# Minimum optical phonon frequency, elastic constant C44 and Poisson's ratio in crystals that contain tellurium

The values in the following table are the minimum optical phonon frequency, elastic constant C44 and Poisson's ratio of 14 crystals that contain tellurium. I obtained them from PET-OMAD-S calculations carried out in UPET.

| crystal | structure | min. optical phonon at Γ (cm⁻¹) | C44 (GPa) | Poisson's ratio |
|---|---|---|---|---|
| B2Te5 | I4/m | 78.8 | 19.65 | 0.1475 |
| Zr3TeSe3S2 | R3 | 69.5 | 10.70 | 0.1912 |
| In2HgTe4 | I-4 | 36.7 | 19.09 | 0.2483 |
| TlSbTe2 | R-3m | 52.6 | 30.28 | 0.2758 |
| Pb4Te2SeS | P4/mmm | −80.6 | 9.38 | 0.2962 |
| HfTeS | F-43m | 45.2 | 18.91 | 0.3119 |
| SrAgTeF | P4/nmm | 52.8 | 23.37 | 0.3198 |
| SrPdTe | I4_1md | 48.2 | 17.82 | 0.3325 |
| HgZnTe2 | P-4m2 | 30.0 | 23.90 | 0.3358 |
| Cd2HgTe2Se | P3m1 | 21.6 | 11.75 | 0.3549 |
| Mg2AlAuTe4 | I-42m | 23.0 | 17.88 | 0.3572 |
| Cd3HgTe4 | P-4m2 | 20.3 | 18.36 | 0.3589 |
| CdHg5Te3S3 | P3m1 | 14.5 | 11.29 | 0.3688 |
| Hg2TeSe | R3m | 15.0 | 10.23 | 0.3731 |

On the whole, the Poisson's ratio is lower where the minimum optical phonon frequency is higher. Compare Mg2AlAuTe4 and Pb4Te2SeS. Although the minimum optical phonon frequency of Mg2AlAuTe4 (23.0 cm⁻¹) is higher than that of Pb4Te2SeS (−80.6 cm⁻¹), the Poisson's ratio of Mg2AlAuTe4 (0.3572) is higher than that of Pb4Te2SeS (0.2962). I find the highest Poisson's ratio for Hg2TeSe and the lowest for B2Te5, at 0.3731 and 0.1475 respectively. Taking only the 3 crystals that contain cadmium, I get a mean Poisson's ratio of 0.3609. For the rest the mean is 0.2899.

Where the table gives a phonon frequency below zero, I mean an imaginary frequency by it, and I read it as a sign that the structure is not stable in this form.